### Energy above the bulk and band gap for a set of sheets that contain silicon

Listed below are 9 sheets that contain silicon. For each, the energy above the bulk and band gap were obtained by calculation with PBE+D3(BJ) in VASP.

```json
[
  {"crystal": "SiPbN2", "form": "single layer", "energy above the bulk (J/m²)": 0.46, "band gap (eV)": 1.3},
  {"crystal": "Si3Ge3As2P4", "form": "2 layers", "energy above the bulk (J/m²)": 0.44, "band gap (eV)": 1.0},
  {"crystal": "SiGe2P3", "form": "2 layers", "energy above the bulk (J/m²)": 0.47, "band gap (eV)": 0.9},
  {"crystal": "SiSeS", "form": "single layer", "energy above the bulk (J/m²)": 0.37, "band gap (eV)": 0.6},
  {"crystal": "CrSiTe3", "form": "single layer", "energy above the bulk (J/m²)": 0.43, "band gap (eV)": 0.4},
  {"crystal": "SiSnTe2S2", "form": "single layer", "energy above the bulk (J/m²)": 0.38, "band gap (eV)": 0.0},
  {"crystal": "SiTe2", "form": "3 layers", "energy above the bulk (J/m²)": 0.45, "band gap (eV)": 0.0},
  {"crystal": "Nb4SiTe4", "form": "2 layers", "energy above the bulk (J/m²)": 0.50, "band gap (eV)": 0.0},
  {"crystal": "Ta2SiS2", "form": "single layer", "energy above the bulk (J/m²)": 0.58, "band gap (eV)": 0.0}
]
```

A mean band gap of 0.1 eV is found for the 4 crystals that contain tellurium, and one of 0.8 eV for the rest. For the crystals in the table, the band gap does not follow the energy above the bulk in any evident way.